# Table of bulk modulus, elastic constant C13, minimum optical phonon frequency and elastic constant C33 for crystals that contain aluminium

Listed below are the bulk modulus, elastic constant C13, minimum optical phonon frequency and elastic constant C33 of 11 crystals that contain aluminium. All values were calculated with MACE-MPA-0+D3(BJ) using MACE.

```
crystal              bulk modulus (GPa)  C13 (GPa)  min. optical phonon at Γ (cm⁻¹)  C33 (GPa)
YScAl2N4 (R-3m)                   224.1       97.6                           116.99      501.1
Sc2Al2InN5 (I4/mmm)               213.8      126.6                          -100.02      390.4
Y2Sc2AlN5 (R-3m)                  189.0       88.1                            92.75      416.7
Lu2AlGaO6 (P-6m2)                 171.5      140.9                            78.98      245.0
LuScAl2O6 (R3)                    158.8       82.6                           135.39      170.0
AlInCu2O4 (P-3m1)                 137.4       96.0                            44.00      416.1
AlGaS3 (R32)                       99.8       61.1                            85.44      167.7
Mg4NbAlO8 (I-4)                    86.2       72.9                            97.82      113.5
AlTlSb2 (P-4m2)                    51.5       44.4                            43.67       63.7
AlCd2CuTe4 (I-42m)                 46.9       42.4                            37.89       60.2
LaAlTe3 (P3m1)                     20.9       12.0                            31.31       28.2
```

Among the crystals listed, the bulk modulus is highest for YScAl2N4 at 224.1 GPa and lowest for LaAlTe3 at 20.9 GPa. The elastic constant C33 mostly increases along with the bulk modulus. This does not hold for Lu2AlGaO6 and AlInCu2O4. The bulk modulus of Lu2AlGaO6 is higher, 171.5 GPa against 137.4 GPa, while its elastic constant C33 is lower, 245.0 GPa against 416.1 GPa. Averaged over the 3 crystals that contain nitrogen, the bulk modulus is 209.0 GPa. Over the other crystals it is 96.6 GPa. Negative entries among the phonon frequencies stand for imaginary modes, which show that the structure is unstable in this form. Calculations of this kind do not establish that every crystal listed can be synthesised, and some are known only as hypothetical structures.